Below are 13 crystals that contain zinc with their mean nearest-neighbour distance, formation energy, density and band gap, each calculated with LDA using VASP 6.6.1.

```json
[
  {"crystal": "ZnAu", "structure": "R-3m", "mean nearest-neighbour distance (Å)": 2.700, "formation energy (eV/atom)": -0.1358, "density (g/cm³)": 14.319, "band gap (eV)": 0.0},
  {"crystal": "MgZn2CdO4", "structure": "Pmm2", "mean nearest-neighbour distance (Å)": 1.974, "formation energy (eV/atom)": -1.8905, "density (g/cm³)": 5.562, "band gap (eV)": 0.8},
  {"crystal": "SrCaZnWO6", "structure": "Pc", "mean nearest-neighbour distance (Å)": 2.021, "formation energy (eV/atom)": -2.8493, "density (g/cm³)": 6.717, "band gap (eV)": 3.0},
  {"crystal": "CsZnBAs2O8", "structure": "P-1", "mean nearest-neighbour distance (Å)": 1.716, "formation energy (eV/atom)": -1.9461, "density (g/cm³)": 4.268, "band gap (eV)": 3.6},
  {"crystal": "Zn5CdO6", "structure": "P3m1", "mean nearest-neighbour distance (Å)": 1.959, "formation energy (eV/atom)": -1.6124, "density (g/cm³)": 6.142, "band gap (eV)": 0.2},
  {"crystal": "Zn2Co4AgAu", "structure": "P2_1/m", "mean nearest-neighbour distance (Å)": 2.492, "formation energy (eV/atom)": 0.1877, "density (g/cm³)": 11.315, "band gap (eV)": 0.0},
  {"crystal": "ZnAl4Pt", "structure": "I422", "mean nearest-neighbour distance (Å)": 2.584, "formation energy (eV/atom)": -0.4003, "density (g/cm³)": 6.564, "band gap (eV)": 0.0},
  {"crystal": "ZnCdPF", "structure": "P-6m2", "mean nearest-neighbour distance (Å)": 2.330, "formation energy (eV/atom)": -0.9185, "density (g/cm³)": 5.342, "band gap (eV)": 0.0},
  {"crystal": "ZrZn6W", "structure": "P4/mmm", "mean nearest-neighbour distance (Å)": 2.691, "formation energy (eV/atom)": -0.1107, "density (g/cm³)": 9.623, "band gap (eV)": 0.0},
  {"crystal": "Mg3Zn5S8", "structure": "Pm", "mean nearest-neighbour distance (Å)": 2.318, "formation energy (eV/atom)": -1.1108, "density (g/cm³)": 3.433, "band gap (eV)": 2.3},
  {"crystal": "Mg3Zn2CdSe6", "structure": "P3m1", "mean nearest-neighbour distance (Å)": 2.486, "formation energy (eV/atom)": -0.9089, "density (g/cm³)": 4.467, "band gap (eV)": 1.2},
  {"crystal": "ZnSiN2", "structure": "Ima2", "mean nearest-neighbour distance (Å)": 1.765, "formation energy (eV/atom)": -0.6417, "density (g/cm³)": 4.345, "band gap (eV)": 0.0},
  {"crystal": "ZnIn2O4", "structure": "spinel", "mean nearest-neighbour distance (Å)": 2.044, "formation energy (eV/atom)": -1.8485, "density (g/cm³)": 6.897, "band gap (eV)": 1.4}
]
```

The band gap tends to be smaller where the formation energy is higher. One exception: Mg3Zn5S8 has a higher formation energy than MgZn2CdO4 (-1.1108 eV/atom against -1.8905 eV/atom), while its band gap is larger (2.3 eV against 0.8 eV). Mean band gap: 1.8 eV for the 5 crystals that contain oxygen, 0.4 eV for the rest.

As is usual for LDA, the calculated band gaps are expected to be smaller than measured ones.